# On the effective electron mass, band gap and effective hole mass of crystals that contain selenium

For 10 crystals that contain selenium we list here the effective electron mass, band gap and effective hole mass, which were obtained from calculations with LDA (VWN), carried out in FLEUR MaX-R8.1. The geometries on which these values rest were obtained earlier by relaxation with PBEsol. The mean atomic mass in the table is not a result of the calculations but follows directly from the chemical formula.

| crystal | electron mass (mₑ) | mean atomic mass (u) | band gap (eV) | hole mass (mₑ) |
|---|---|---|---|---|
| BeSe (wurtzite) | 0.39 | 44.0 | 3.074 | 0.436 |
| ZnPbSe2 (P3m1) | 0.34 | 107.6 | 0.460 | 0.431 |
| ZnCdSeS (Pmm2) | 0.09 | 72.2 | 0.768 | 0.210 |
| MgZnSe2 (R3m) | 0.12 | 61.9 | 1.440 | 0.293 |
| MgZnSe2 (P3m1) | 0.12 | 61.9 | 1.450 | 0.317 |
| SrLi4Se2I2 (P4/mmm) | 0.55 | 58.6 | 1.923 | 0.648 |
| NaLiSe (P4/nmm) | 0.24 | 36.3 | 2.346 | 0.720 |
| LaCuSeO (P4/nmm) | 0.57 | 74.4 | 1.415 | 0.529 |
| AlInTl2Se4 (I-42m) | 0.33 | 108.3 | 0.394 | 0.460 |
| ZnSe (zinc blende) | 0.08 | 72.2 | 1.107 | 0.203 |

The effective hole masses range from 0.203 mₑ for ZnSe up to 0.720 mₑ for NaLiSe. Comparing the effective electron mass with the effective hole mass, one finds that the two mostly rise together, a larger effective electron mass going with a larger effective hole mass in most of the table.

Compare BeSe and NaLiSe. Although the effective electron mass of BeSe is larger (0.39 mₑ against 0.24 mₑ), its effective hole mass (0.436 mₑ) is smaller than the 0.720 mₑ of NaLiSe. A mean effective hole mass of 0.291 mₑ is found for the 5 crystals that contain zinc, and of 0.559 mₑ for the rest.